# A table of crystals that contain indium with effective electron mass, mean nearest-neighbour distance and effective hole mass

Here are 9 crystals that contain indium. We calculated their effective electron mass, mean nearest-neighbour distance and effective hole mass with PBEsol, using VASP. The mean atomic mass isn't a calculated result. It follows straight from the formula.

```
crystal             mean atomic mass (u)  electron mass (mₑ)  mean nearest-neighbour distance (Å)  hole mass (mₑ)
AlIn4As3P2 (C2)                       77               0.036                               2.4905           0.088
Ga2In2SbP3 (Fmm2)                     73               0.045                               2.4532           0.084
AlIn3S4 (Cc)                          62               0.316                               2.4364           0.428
AlGa2In2As3P2 (Cm)                    68               0.052                               2.4339           0.118
YAl2Ga2InP6 (Cm)                      49               0.219                               2.3958           0.787
MnIn2F4 (I4/mmm)                      52               0.392                               2.2332           1.147
La3In4BiO12 (Pm)                      64               1.173                               2.1993           2.603
AlGaIn2O6 (P-6m2)                     42               0.230                               1.9639           1.792
ScInSiSnO7 (P1)                       38               0.404                               1.8284           2.815
```

The effective hole mass and the mean nearest-neighbour distance mostly pull in opposite directions. The crystals with the larger effective hole mass tend to have the smaller mean nearest-neighbour distance. But look at AlIn4As3P2 and Ga2In2SbP3. AlIn4As3P2 has the larger effective hole mass, 0.088 mₑ against 0.084 mₑ. Yet its mean nearest-neighbour distance is larger: 2.4905 Å against 2.4532 Å. For the mean nearest-neighbour distance, the two ends are AlIn4As3P2 at 2.4905 Å and ScInSiSnO7 at 1.8284 Å.